**Results for the refractive indices at 589 nm with excitons of crystals that contain beryllium**

Calculations with HSE06+BSE in VASP 6.6.1 gave the refractive indices at 589 nm with excitons for 7 crystals that contain beryllium, which are tabulated below. The geometries were taken from an earlier relaxation with r2SCAN+D3(BJ). Unlike the other columns, the mean atomic mass was derived from the formula rather than calculated.

```
crystal             mean atomic mass (u)  refractive index at 589 nm, with excitons
BeS (NiAs type)                    20.54                                       3.12
BeS (P-3m1)                        20.54                                       2.32
BeSe (zinc blende)                 43.99                                       2.63
BeSe (wurtzite)                    43.99                                       2.59
BeSe (NiAs type)                   43.99                                       3.60
BeSe (P-3m1)                       43.99                                       2.50
BeTe (P-3m1)                       68.31                                       2.88
```

- Of the crystals listed, BeSe (NiAs type) had the highest refractive index at 589 nm with excitons (3.60) and BeS (P-3m1) the lowest (2.32).
- No clear relation between the refractive index at 589 nm with excitons and the mean atomic mass was found in this table.
- Along the series BeS (P-3m1) 2.32, BeSe (P-3m1) 2.50, BeTe 2.88, in which one element was replaced by the next one down its group, the refractive index at 589 nm with excitons rose at every step.